## Crystals of space group P-3m1 that contain selenium compared by density, maximum atomic spin moment and mean nearest-neighbour distance

This table gives calculated values of the density, maximum atomic spin moment and mean nearest-neighbour distance for 12 crystals of space group P-3m1 that contain selenium, obtained with PBEsol in VASP 6.6.1.

| crystal | density (g/cm³) | max. spin moment of an atom (μB) | mean nearest-neighbour distance (Å) |
|---|---|---|---|
| CaMn2Se3 | 5.11 | 4.276 | 2.719 |
| MnZnSe2 | 6.17 | 4.165 | 2.651 |
| Nd2Se3 | 6.46 | 2.953 | 2.894 |
| VCrSe2 | 6.54 | 2.984 | 2.548 |
| Mn3Te2Se | 6.75 | 3.942 | 2.693 |
| CrFeSe2 | 6.85 | 2.885 | 2.524 |
| Pr2SeO2 | 7.10 | 1.855 | 2.472 |
| CrNiSe2 | 7.17 | 2.725 | 2.488 |
| Nd2SeO2 | 7.21 | 2.835 | 2.457 |
| Fe5CuSe6 | 7.75 | 2.042 | 2.425 |
| Gd2SeO2 | 8.06 | 6.776 | 2.431 |
| Ho2SeO2 | 8.73 | 3.816 | 2.392 |

Sorted by density, the crystals fall roughly into the reverse order by mean nearest-neighbour distance. A higher density usually comes with a smaller mean nearest-neighbour distance. Compare Nd2Se3 (density 6.46 g/cm³, mean nearest-neighbour distance 2.894 Å) with CaMn2Se3 (density 5.11 g/cm³, mean nearest-neighbour distance 2.719 Å). The density is higher for Nd2Se3, but the mean nearest-neighbour distance is larger, contrary to the tendency. Ho2SeO2 has the highest density in the table (8.73 g/cm³). The lowest density is found for CaMn2Se3 (5.11 g/cm³).